**Crystals that contain selenium: band gaps**

I ran HSE06 calculations in VASP 6.6.1 for 8 crystals that contain selenium, and the table gives the resulting band gaps. The crystal structures had been relaxed with r2SCAN+rVV10 before these calculations. Unlike the other columns, the mean atomic mass is taken from the formula rather than from any calculation.

| crystal | structure | band gap (eV) | mean atomic mass (u) |
|---|---|---|---|
| ZrCrSe4 | P2/m | 0.0 | 76.5 |
| TaSn2Se4S2 | P3m1 | 0.0 | 88.7 |
| GeSnSeS | Pc | 1.2 | 75.6 |
| Sn3Te2Se | P-3m1 | 0.0 | 115.1 |
| ZnSeO4 | I4_1/a | 4.3 | 34.7 |
| GeSnSe2 | Pmn2_1 | 1.0 | 87.3 |
| Ge4TeSe3 | P2_1/m | 1.1 | 81.9 |
| Sn2TeSe | Pmn2_1 | 0.8 | 111.0 |

For the 5 crystals that contain tin, the band gap averages 0.6 eV. The remaining crystals average 1.8 eV. Crystals with a higher mean atomic mass tend to have a smaller band gap, although the trend is not strict. This does not hold for GeSnSe2 and ZrCrSe4. Although the mean atomic mass of GeSnSe2 is higher (87.3 u compared with 76.5 u), its band gap is larger (1.0 eV compared with 0.0 eV).